Calculations with revPBE in GPAW give the effective hole mass and minimum direct gap for the 9 crystals of three elements in the table below. Before these calculations, the structures were relaxed with a different method, r2SCAN. The mean atomic mass column is read off the formula of each crystal and was not calculated.

| crystal | structure | hole mass (mₑ) | minimum direct gap (eV) | mean atomic mass (u) |
|---|---|---|---|---|
| HfTi3O8 | Pmmm | 2.3 | 1.92 | 38 |
| Tl3AsSe3 | R3m | 0.4 | 0.80 | 132 |
| CdZnS2 | P3m1 | 0.5 | 1.35 | 60 |
| Al4AsP3 | Cm | 0.3 | 1.77 | 34 |
| Al3As2P | I-4m2 | 0.3 | 1.87 | 44 |
| ZrTi3O8 | Pmmm | 2.4 | 1.92 | 30 |
| Ti3GeO8 | Pmmm | 2.1 | 1.47 | 29 |
| CdPbSe2 | P-4m2 | 0.7 | 1.24 | 119 |
| Lu3AsSe3 | R3m | 0.5 | 1.02 | 120 |

- The mean minimum direct gap is 1.02 eV for the 3 crystals that contain selenium and 1.72 eV for all the others.
- As a rule of thumb, a higher mean atomic mass goes with a smaller minimum direct gap in this table, with some exceptions.
- HfTi3O8 and Ti3GeO8 go against this. Although HfTi3O8 has the higher mean atomic mass of the two (38 u and 29 u), its minimum direct gap of 1.92 eV is larger than the 1.47 eV of Ti3GeO8.